## Maximum gap near the Fermi level and outward shift of the neighbours for a set of point defects in crystals that contain silicon

For 8 point defects in crystals that contain silicon, we calculated the maximum gap near the Fermi level and outward shift of the neighbours with r2SCAN as implemented in GPAW 26.7.0.

| crystal | crystal structure | defect | max. gap near the Fermi level (eV) | mean outward shift of neighbours (Å) |
|---|---|---|---|---|
| Si3GeO8 | C2 | Ge-on-Si antisite (site 1 of 2), cell of 24 atoms | 5.142 | 0.116 |
| SiGe3O8 | C2 | O vacancy (site 4 of 4), cell of 23 atoms | 4.551 | -0.288 |
| SiO2 | P2_13 | Si vacancy (site 1 of 2), cell of 23 atoms | 4.206 | 0.165 |
| Si2GeO6 | C2 | Ge vacancy, cell of 35 atoms | 3.259 | -0.034 |
| Si2GeSnO8 | Immm | O vacancy (next to 2 Si), cell of 35 atoms | 2.898 | 0.151 |
| SiC | zinc blende | C vacancy, cell of 31 atoms | 1.644 | -0.017 |
| SiGe | Cm | Ge-on-Si antisite (site 1 of 5), cell of 30 atoms | 0.746 | 0.037 |
| Mg8SiGe3 | Pm-3m | Si-on-Ge antisite, cell of 24 atoms | 0.344 | -0.006 |

The data give no clear sign that the outward shift of the neighbours depends on the maximum gap near the Fermi level. Of all crystals listed, the Si vacancy in SiO2 has the largest outward shift of the neighbours (0.165 Å), while the O vacancy in SiGe3O8 has the smallest outward shift of the neighbours (-0.288 Å).